### Computed bulk modulus, formation energy and Young's modulus of crystals of space group Imm2 that contain carbon

Calculations with MACE-MPA-0 in MACE give the bulk modulus, formation energy and Young's modulus of 8 crystals of space group Imm2 that contain carbon. The table collects the results.

```
crystal,bulk modulus (GPa),formation energy (eV/atom),Young's modulus (GPa)
GeSn8C,52.8,0.29,43
V4GeSnC4,126.8,0.32,59
TaSi4C5,183.6,-0.07,259
VSi4C5,194.4,-0.11,263
NbSi4C5,194.5,-0.08,283
Si4SnC5,194.9,-0.02,328
ZrHf4C2N3,273.2,-1.53,430
WMo3C4,394.1,-0.09,452
```

Among these crystals, the formation energy of V4GeSnC4 is highest, namely 0.32 eV/atom. That of ZrHf4C2N3 is lowest, namely -1.53 eV/atom. On the whole, the formation energy is lower where the Young's modulus is higher. This is a tendency, not a law. Compare Si4SnC5 and VSi4C5. The Young's modulus of Si4SnC5 is higher, at 328 GPa against 263 GPa. Yet its formation energy is higher: -0.02 eV/atom against -0.11 eV/atom. Going down the group in the series VSi4C5 -0.11 eV/atom, NbSi4C5 -0.08 eV/atom, TaSi4C5 -0.07 eV/atom, the formation energy rises steadily.